Below are mean nearest-neighbour distance and surface energy of 9 films with (001) faces. The values come from MACE-MPA-0 calculations run in MACE.

```
crystal      crystal structure    film  mean nearest-neighbour distance (Å)  surface energy (J/m²)
YbTe(001)            rock salt  12.5 Å                                 3.10                  0.410
Ru2Si(001)                Pnma   3.7 Å                                 2.37                  2.442
CuAg(001)                 C2/m   4.3 Å                                 2.61                  0.888
TiN(001)             rock salt  12.6 Å                                 2.07                  1.249
FeNi(001)                 Pmma   4.3 Å                                 2.43                  1.976
ScN(001)             rock salt  11.3 Å                                 2.20                  1.403
Ti3CN2(001)               Immm   9.0 Å                                 2.06                  2.721
CrB(001)                  Cmcm   7.2 Å                                 1.93                  3.590
HfO2(001)             I4_1/amd   5.3 Å                                 2.07                  1.192
```

Mean nearest-neighbour distance ranges from 1.93 Å for CrB(001) to 3.10 Å for YbTe(001). A larger mean nearest-neighbour distance generally goes with a lower surface energy, though not in every case. FeNi(001) and HfO2(001) go against this tendency. FeNi(001) has the larger mean nearest-neighbour distance (2.43 Å against 2.07 Å), yet its surface energy is higher: 1.976 J/m² against 1.192 J/m². Ti3CN2(001) (2.06 Å) and HfO2(001) (2.07 Å) are close in mean nearest-neighbour distance, yet their surface energy is 2.721 J/m² and 1.192 J/m².